Here we look at 8 crystals of space group P3m1. Their densities of states near the Fermi level were calculated with PW91, using GPAW, and are given in the table. The structures we used were relaxed beforehand with a different method, PBEsol. Only the mean atomic mass is not a calculated result here. It follows from the formula alone.

| crystal | mean atomic mass (u) | DOS within 0.2 eV of the Fermi level (states/eV per atom) |
|---|---|---|
| GaIn2SbAs2 | 95 | 0.071 |
| Ge4SnC | 70 | 0.187 |
| Si3Ge2Sn | 58 | 0.084 |
| AlGaAsN | 46 | 0.101 |
| GaCuSO | 45 | 0.308 |
| BSbN2 | 40 | 0.232 |
| NaGaSO | 35 | 0.308 |
| MgCu3O4 | 35 | 0.938 |

In general, the mean atomic mass goes down as the density of states near the Fermi level goes up, although not in every case. This does not hold for Ge4SnC and Si3Ge2Sn, though: the density of states near the Fermi level of Ge4SnC is higher (0.187 states/eV per atom compared with 0.084 states/eV per atom), yet its mean atomic mass is higher than that of Si3Ge2Sn (70 u compared with 58 u). The highest density of states near the Fermi level we found belongs to MgCu3O4, at 0.938 states/eV per atom. The lowest belongs to GaIn2SbAs2, at 0.071 states/eV per atom. We split the table into the 3 crystals that contain oxygen and the others. The mean density of states near the Fermi level is 0.518 states/eV per atom for the first group and 0.135 states/eV per atom for the second.